The bulk modulus and Young's modulus of crystals that contain aluminium

I ran SevenNet-l3i5 calculations in SevenNet for 9 crystals that contain aluminium, and the table below gives the bulk modulus and Young's modulus that came out of them.

```
crystal      structure  bulk modulus (GPa)  Young's modulus (GPa)
MnAl4Co2Ni        Cmmm              166.26                  189.8
AlGaCu2O4         P2/m              158.12                  165.0
AlNi2           I4/mmm              199.72                  157.7
VAlFe2         Heusler              215.31                  150.5
AlNi         CsCl type              162.72                  124.2
Al3Co       Cu3Au type              128.05                  123.0
TiTaAl2           Pmmm              135.38                   86.2
TiAl4Cu           Amm2               98.83                   67.3
AlGa3Au2         Pn-3m               75.60                   18.4
```

No crystal in the table has a bulk modulus above that of VAlFe2, which is 215.31 GPa, or below that of AlGa3Au2, which is 75.60 GPa. The Young's modulus follows the bulk modulus fairly well, in the sense that crystals whose bulk modulus is higher mostly have a higher Young's modulus too. An example that does not follow the pattern is VAlFe2, whose bulk modulus of 215.31 GPa exceeds the 166.26 GPa of MnAl4Co2Ni, while the Young's modulus of VAlFe2 (150.5 GPa) is lower than that of MnAl4Co2Ni (189.8 GPa).